Crystals that contain nitrogen: formation energy, density and volume per atom

Below you will find 14 crystals that contain nitrogen, each with its formation energy, density and volume per atom as calculated in the unnamed plane-wave code with rVV10.

| crystal | formation energy (eV/atom) | density (g/cm³) | volume per atom (Å³) |
|---|---|---|---|
| In2BrN (P-6m2) | -0.090 | 5.0 | 26.61 |
| Ga2IN (P3m1) | -0.068 | 5.2 | 22.55 |
| GaInSbN (Cm) | 0.062 | 6.1 | 21.63 |
| AlBPN (Amm2) | -0.201 | 2.2 | 15.79 |
| ReBrN (P-6m2) | 0.481 | 10.4 | 14.86 |
| AlB2AsN2 (Cm) | -0.440 | 2.9 | 14.50 |
| Al5InSbN5 (P3m1) | -0.910 | 4.3 | 14.35 |
| HgH4C3NCl2 (P-1) | -0.306 | 3.6 | 13.82 |
| ZnH10C10Br4N2 (P2_1/c) | -0.318 | 2.5 | 13.62 |
| Al5InAsN5 (P3m1) | -0.901 | 4.1 | 13.27 |
| TaNbCN (Pmm2) | -0.706 | 10.8 | 11.49 |
| AlB3N4 (Imm2) | -0.910 | 2.3 | 10.31 |
| AlB5N6 (P-6m2) | -0.817 | 2.3 | 10.11 |
| H13C16NO2 (P-1) | -0.252 | 1.5 | 8.64 |

On the whole, the volume per atom goes up with the formation energy: where the formation energy is higher, the volume per atom is mostly larger too. Compare H13C16NO2 with Al5InSbN5: the formation energy is -0.252 eV/atom for H13C16NO2 and -0.910 eV/atom for Al5InSbN5, so H13C16NO2 has the higher formation energy. Even so, its volume per atom of 8.64 Å³ is smaller than the 14.35 Å³ of Al5InSbN5. The 6 crystals that contain aluminium have a mean formation energy of -0.697 eV/atom, the others one of -0.150 eV/atom.